## Calculated density, reflectance at 589 nm, band gap and volume per atom of crystals of three elements

For each of 10 crystals of three elements, density, reflectance at 589 nm, band gap and volume per atom are given. These were obtained with r2SCAN, run in VASP.

| crystal | density (g/cm³) | reflectance at 589 nm (%) | band gap (eV) | volume per atom (Å³) |
|---|---|---|---|---|
| AlCuO2 (P6_3/mmc) | 5.14 | 18.15 | 2.26 | 9.9 |
| ScCuS2 (P-4m2) | 3.43 | 33.78 | 1.49 | 20.9 |
| Si3Sn3N8 (Pm) | 4.94 | 15.88 | 1.94 | 13.3 |
| Al3GaC3 (Pm) | 3.81 | 24.61 | 1.54 | 11.6 |
| Ti3NbAl12 (Im-3m) | 3.75 | 46.48 | 0.00 | 15.5 |
| Mg5HgO6 (P-6m2) | 4.68 | 8.98 | 0.26 | 12.4 |
| LaSeO (Cmce) | 6.18 | 24.79 | 0.92 | 21.0 |
| CaWO4 (I4_1/a) | 6.09 | 12.91 | 4.49 | 13.1 |
| Cu2GeS3 (Cm) | 4.43 | 26.54 | 0.00 | 18.5 |
| Hf3NbAl12 (Im-3m) | 6.01 | 49.55 | 0.00 | 16.4 |

At 49.55 %, the reflectance at 589 nm of Hf3NbAl12 is the highest in the table. The lowest is that of Mg5HgO6, at 8.98 %. A tendency is seen: as the band gap rises, the reflectance at 589 nm mostly falls. Compare AlCuO2 (band gap 2.26 eV, reflectance at 589 nm 18.15 %) with Mg5HgO6 (band gap 0.26 eV, reflectance at 589 nm 8.98 %). AlCuO2 has the larger band gap, yet the higher reflectance at 589 nm.